**Computed values of outward shift of the neighbours, gap between filled and empty levels, defect formation energy and maximum shift of a host atom for point defects in crystals that contain cadmium**

The outward shift of the neighbours, gap between filled and empty levels, defect formation energy and maximum shift of a host atom of 13 point defects in crystals that contain cadmium were calculated with PBEsol by means of Quantum ESPRESSO 7.5. The values are reported in the table below.

<table>
<tr><th>crystal</th><th>crystal structure</th><th>defect</th><th>mean outward shift of neighbours (Å)</th><th>gap between filled and empty levels (eV)</th><th>defect formation energy (eV)</th><th>max. shift of a host atom (Å)</th></tr>
<tr><td>Sr4CdHgGe2</td><td>R-3m</td><td>Sr vacancy (next to 1 Cd, 4 Ge and 3 Hg), cell of 31 atoms</td><td>-0.6</td><td>0.000</td><td>1.30</td><td>3.199</td></tr>
<tr><td>MgCdTe2</td><td>R3m</td><td>Cd-on-Te antisite (next to 3 Cd and 1 Mg), −2% biaxial strain in the (0001) plane, cell of 28 atoms</td><td>-0.2</td><td>0.224</td><td>3.24</td><td>0.808</td></tr>
<tr><td>Cd3HgTe2Se2</td><td>P3m1</td><td>Cd vacancy (site 3 of 3), cell of 31 atoms</td><td>-0.2</td><td>0.000</td><td>2.35</td><td>0.369</td></tr>
<tr><td>CdHg2Te3</td><td>P3m1</td><td>Cd vacancy, cell of 23 atoms</td><td>-0.3</td><td>0.000</td><td>2.10</td><td>0.319</td></tr>
<tr><td>CdTe</td><td>wurtzite</td><td>Cd vacancy, cell of 35 atoms</td><td>-0.3</td><td>0.000</td><td>2.42</td><td>0.315</td></tr>
<tr><td>MgZnCd2O4</td><td>P3m1</td><td>O vacancy (next to 4 Cd), cell of 31 atoms</td><td>-0.3</td><td>1.216</td><td>1.88</td><td>0.270</td></tr>
<tr><td>Cd3Hg3Se4S2</td><td>P3m1</td><td>Hg vacancy (site 2 of 3), cell of 35 atoms</td><td>-0.3</td><td>0.000</td><td>2.08</td><td>0.270</td></tr>
<tr><td>MgZn2Cd3O6</td><td>P3m1</td><td>Cd-on-Mg antisite, cell of 48 atoms</td><td>0.2</td><td>0.000</td><td>3.25</td><td>0.185</td></tr>
<tr><td>CdHgS2</td><td>P-4m2</td><td>Hg vacancy, cell of 31 atoms</td><td>-0.2</td><td>0.000</td><td>2.73</td><td>0.174</td></tr>
<tr><td>MgZnCdO3</td><td>P3m1</td><td>O vacancy (next to 3 Cd and 3 Zn), cell of 23 atoms</td><td>0.0</td><td>0.897</td><td>3.30</td><td>0.153</td></tr>
<tr><td>ZnCd5O6</td><td>P-3m1</td><td>Zn-on-Cd antisite (site 2 of 3), cell of 36 atoms</td><td>-0.1</td><td>0.000</td><td>-0.35</td><td>0.137</td></tr>
<tr><td>Cd2SeS</td><td>P-4m2</td><td>S-on-Se antisite, cell of 32 atoms</td><td>-0.1</td><td>0.674</td><td>-0.15</td><td>0.086</td></tr>
<tr><td>Cd5HgS6</td><td>P3m1</td><td>Hg-on-Cd antisite (site 4 of 5), cell of 36 atoms</td><td>0.0</td><td>0.512</td><td>0.92</td><td>0.022</td></tr>
</table>

Among the crystals listed, the Sr vacancy in Sr4CdHgGe2 has the largest maximum shift of a host atom, at 3.199 Å, whereas the smallest maximum shift of a host atom, 0.022 Å, belongs to the Hg-on-Cd antisite in Cd5HgS6. The maximum shift of a host atom and the outward shift of the neighbours are broadly related in the opposite sense, a larger maximum shift of a host atom usually going with a smaller outward shift of the neighbours. Comparison of the Cd-on-Te antisite in MgCdTe2 with the O vacancy in MgZnCd2O4 shows a departure from this pattern. The maximum shift of a host atom of the Cd-on-Te antisite in MgCdTe2 is larger (0.808 Å compared with 0.270 Å), whereas its outward shift of the neighbours is larger (-0.2 Å compared with -0.3 Å). All defects are taken to be neutral. Their energies are given for atoms exchanged with the pure elements.